Table of ionisation energy, electron affinity and band gap: films that contain oxygen

Each row below is one of 7 films that contain oxygen, with its ionisation energy, electron affinity and band gap as calculated by SIESTA using PBEsol+U. Before these calculations, the crystal structures had been relaxed with PBEsol.

| crystal | crystal structure | film | ionisation energy (eV) | electron affinity (eV) | band gap (eV) |
|---|---|---|---|---|---|
| TiO2(001) | I4_1/amd | 4.8 Å | 5.8 | 3.71 | 2.0 |
| AlCuO2(100) | Pna2_1 | 10.4 Å | 5.7 | 4.17 | 1.5 |
| AlInCu2O4(11-20) | P-3m1 | 4.6 Å | 4.8 | 4.23 | 0.6 |
| Cu2O(111) | Pn-3m | 7.3 Å | 5.2 | 4.26 | 0.9 |
| ZrTiO4(010) | P2/c | 10.2 Å | 7.8 | 4.42 | 3.4 |
| TiSnO4(100) | Pmn2_1 | 9.2 Å | 6.2 | 4.83 | 1.4 |
| TiSiO4(100) | Cmmm | 9.4 Å | 7.6 | 6.47 | 1.1 |

Among the crystals in the table, ZrTiO4(010) has the largest band gap at 3.4 eV, and AlInCu2O4(11-20) has the smallest at 0.6 eV. There is a general trend in the table for the band gap to be larger where the ionisation energy is higher. The trend does not hold for TiSiO4(100) and TiO2(001). TiSiO4(100) has a higher ionisation energy than TiO2(001) (7.6 eV and 5.8 eV). Its band gap of 1.1 eV is still smaller than the 2.0 eV of TiO2(001). Averaged over the 4 crystals that contain titanium, the band gap is 2.0 eV. For the remaining crystals it is 1.0 eV.